This entry gives linear thermal expansion coefficient at 300 K, longitudinal speed of sound, shear modulus and elastic constant C33 for 13 crystals that contain gallium. The values come from PET-OMAD-S calculations in UPET.

| crystal | linear thermal expansion at 300 K (×10⁻⁶/K) | longitudinal speed of sound (km/s) | shear modulus (GPa) | C33 (GPa) |
|---|---|---|---|---|
| GaAlN2 (P3m1) | 3.2 | 8.35 | 106.2 | 362.91 |
| AlGa2N3 (I-4m2) | 3.9 | 7.88 | 103.7 | 265.68 |
| GaIn2N3 (P-3m1) | 14.7 | 6.08 | 91.1 | 370.18 |
| NbGa3 (I4/mmm) | 16.0 | 5.14 | 69.0 | 237.26 |
| GaIn2N3 (I-4m2) | 4.4 | 5.80 | 61.6 | 193.95 |
| TaGa3 (I4/mmm) | 17.0 | 4.45 | 57.1 | 248.71 |
| Ga3SbP2 (P3m1) | 4.2 | 4.86 | 35.5 | 137.62 |
| GaInP2 (P3m1) | 4.4 | 5.07 | 34.5 | 149.24 |
| GaCuS2 (I-42d) | 7.7 | 5.36 | 34.1 | 109.30 |
| AlGa2SbAs2 (I-4m2) | 5.9 | 4.56 | 33.1 | 84.65 |
| Ga2SbP (P3m1) | 6.4 | 4.51 | 31.4 | 136.22 |
| SrGaSnH (P3m1) | 17.6 | 3.81 | 27.7 | 47.05 |
| SrGa2 (P6/mmm) | 24.9 | 3.89 | 27.1 | 46.07 |

Elastic constant C33 ranges from 46.07 GPa for SrGa2 to 370.18 GPa for GaIn2N3 (P-3m1). The shear modulus follows the elastic constant C33 in most cases. A higher elastic constant C33 tends to mean a higher shear modulus. Compare GaIn2N3 (P-3m1) with GaAlN2. GaIn2N3 (P-3m1) has the higher elastic constant C33 (370.18 GPa against 362.91 GPa), but its shear modulus is lower (91.1 GPa against 106.2 GPa). Mean elastic constant C33: 298.18 GPa for the 4 crystals that contain nitrogen, 132.90 GPa for the rest.